### Change in volume per atom and distance to the site's neighbours in point defects in crystals that contain selenium

VASP calculations with r2SCAN+D3(BJ) provided the change in volume per atom and distance to the site's neighbours of the 10 point defects in crystals that contain selenium in the table.

| crystal | crystal structure | defect | change in volume (%) | mean distance to neighbours (Å) |
|---|---|---|---|---|
| NbWMo2Se8 | P-6m2 | As-doped, cell of 36 atoms | -0.4 | 2.5299 |
| W2Se3S | P3m1 | N-doped, cell of 24 atoms | -1.1 | 2.0102 |
| NbWSe3S | P3m1 | 16.7% Bi | 1.9 | 2.9922 |
| Ta2Se | P4/nmm | P-doped, cell of 24 atoms | -1.7 | 2.5663 |
| W4Se5S3 | P3m1 | As-doped, cell of 36 atoms | -0.5 | 2.5223 |
| WMoSe2S2 | R3m | Br-doped, cell of 24 atoms | 0.9 | 2.6347 |
| Al2TeSe | P6_3mc | As-doped, cell of 32 atoms | -1.2 | 2.4363 |
| Nb2W2Se7S | Pm | 14.3% Sb | 1.7 | 2.9339 |
| TaSe2 | P6_3/mmc | Nb-doped, cell of 24 atoms | 0.2 | 2.5986 |
| WMoSeS3 | Cm | Fe-doped, cell of 24 atoms | -0.2 | 2.3660 |

NbWSe3S with 16.7% Bi has the largest distance to the site's neighbours in the table, 2.9922 Å. The smallest value, 2.0102 Å, belongs to N-doped W2Se3S. A larger change in volume per atom tends to accompany a larger distance to the site's neighbours, though not in every case. Fe-doped WMoSeS3 and P-doped Ta2Se are one exception. Fe-doped WMoSeS3 has the larger change in volume per atom of the two, -0.2 % compared with -1.7 %, while its distance to the site's neighbours, 2.3660 Å, is smaller than that of P-doped Ta2Se, 2.5663 Å. The 3 crystals that contain niobium have a mean distance to the site's neighbours of 2.8187 Å, the others a mean of 2.4478 Å.